## Crystals that contain gallium, calculated longitudinal speed of sound, volume per atom and band gap

This entry records longitudinal speed of sound, volume per atom and band gap for 12 crystals that contain gallium. None of the values are measured: each comes from a PBE+D3(BJ) calculation in GPAW.

\begin{tabular}{lrrr}
\hline
crystal & longitudinal speed of sound (km/s) & volume per atom (Å³) & band gap (eV) \\
\hline
GaN (zinc blende) & 7.45 & 11.9 & 1.55 \\
GaB3P4 (P-43m) & 9.11 & 13.6 & 0.27 \\
Li5GaTeN2 (P4/mmm) & 4.95 & 15.1 & 0.41 \\
GaCuS2 (P4/mmm) & 5.68 & 15.5 & 0.00 \\
GaP (zinc blende) & 6.15 & 20.7 & 1.65 \\
Ga4AsP3 (P-43m) & 5.78 & 21.2 & 1.29 \\
Ga2AsP (P-4m2) & 5.45 & 21.9 & 1.00 \\
Al2GaAs2P (I-4m2) & 5.93 & 22.0 & 1.41 \\
Ga3As2P (P3m1) & 5.25 & 22.3 & 0.73 \\
Ga4As3P (P-43m) & 5.16 & 22.5 & 0.70 \\
GaAs (zinc blende) & 4.91 & 23.2 & 0.39 \\
GaIn3P4 (P-43m) & 5.05 & 24.2 & 0.82 \\
\hline
\end{tabular}

There is a general tendency in the table for a higher longitudinal speed of sound to go with a smaller volume per atom, although it does not hold for every pair. Al2GaAs2P goes against this: its longitudinal speed of sound is higher than that of Li5GaTeN2 (5.93 km/s against 4.95 km/s), yet its volume per atom is larger (22.0 Å³ against 15.1 Å³).